## Crystals of space group P3m1 that contain sulfur: maximum zone-centre phonon frequency without LO shift and lattice parameter a

The table lists maximum zone-centre phonon frequency without LO shift and lattice parameter a for 18 crystals of space group P3m1 that contain sulfur. All values were obtained from PBE calculations in the unnamed plane-wave code.

| crystal | max. phonon at Γ, no LO shift (cm⁻¹) | a (Å) |
|---|---|---|
| Mg3TeS2 | 362 | 4.205 |
| Zn3HgSe2S2 | 301 | 4.019 |
| CdHgTeS | 239 | 4.461 |
| Be3HgSeS3 | 617 | 3.646 |
| Cd2Hg2SeS3 | 270 | 4.264 |
| Cd4SeS3 | 278 | 4.238 |
| Hg3TeS2 | 250 | 4.386 |
| Cd3TeS2 | 273 | 4.346 |
| Hg3SeS2 | 259 | 4.297 |
| Mg6TeSe4S | 358 | 4.280 |
| Be2CdHgS4 | 622 | 3.770 |
| Zn2Cd2SeS3 | 311 | 4.046 |
| Mg3Cd3Se5S | 348 | 4.290 |
| Mg2Zn2SeS3 | 384 | 3.987 |
| ZnCd5SeS5 | 284 | 4.161 |
| MgZn3Se2S2 | 363 | 3.989 |
| Zn3TeS2 | 314 | 4.027 |
| CdS | 281 | 4.192 |

We find the lowest maximum zone-centre phonon frequency without LO shift for CdHgTeS, 239 cm⁻¹, and the highest for Be2CdHgS4, 622 cm⁻¹. A higher maximum zone-centre phonon frequency without LO shift mostly goes with a smaller lattice parameter a, though not in every case. For Mg3TeS2 and Zn3HgSe2S2, the trend is reversed: 362 cm⁻¹ against 301 cm⁻¹ in maximum zone-centre phonon frequency without LO shift, but 4.205 Å against 4.019 Å in lattice parameter a, so the lattice parameter a of Mg3TeS2 is larger.